Table of density of states near the Fermi level and distance to the site's neighbours for lanthanum-doped crystals

I ran r2SCAN calculations in the unnamed code for 10 lanthanum-doped crystals. The table gives their density of states near the Fermi level and distance to the site's neighbours.

| crystal | crystal structure | defect | DOS within 0.4 eV of the Fermi level (states/eV per atom) | mean distance to neighbours (Å) |
|---|---|---|---|---|
| Ba6NO3F2 | C2/m | La-doped, cell of 36 atoms | 0.231 | 2.58 |
| WN | WC type | La-doped, cell of 36 atoms | 0.247 | 2.47 |
| ThSc3As4 | Pm-3m | La-doped, cell of 32 atoms | 0.248 | 2.86 |
| TaIrO4 | Pmn2_1 | La-doped, cell of 24 atoms | 0.255 | 2.36 |
| SrCu2O3 | Pmmn | La-doped, cell of 48 atoms | 0.307 | 2.56 |
| BaMoO3 | cubic perovskite | La-doped, cell of 40 atoms | 0.405 | 2.78 |
| MoP | WC type | La-doped, cell of 36 atoms | 0.414 | 2.67 |
| Th3Y | Cu3Au type | La-doped, cell of 32 atoms | 1.506 | 3.62 |
| Y | fcc | La-doped, cell of 27 atoms | 1.627 | 3.63 |
| Pa | fcc | La-doped, cell of 27 atoms | 1.688 | 3.31 |

The density of states near the Fermi level ranges from 0.231 states/eV per atom for La-doped Ba6NO3F2 to 1.688 states/eV per atom for La-doped Pa. Crystals with a larger distance to the site's neighbours mostly have a higher density of states near the Fermi level as well. It is a tendency, not a strict rule. Against this, La-doped Ba6NO3F2 has a larger distance to the site's neighbours than La-doped TaIrO4 (2.58 Å against 2.36 Å). Its density of states near the Fermi level, 0.231 states/eV per atom, is lower than that of La-doped TaIrO4, 0.255 states/eV per atom. For the 4 crystals that contain oxygen, I get a mean density of states near the Fermi level of 0.299 states/eV per atom. The remaining ones give 0.955 states/eV per atom.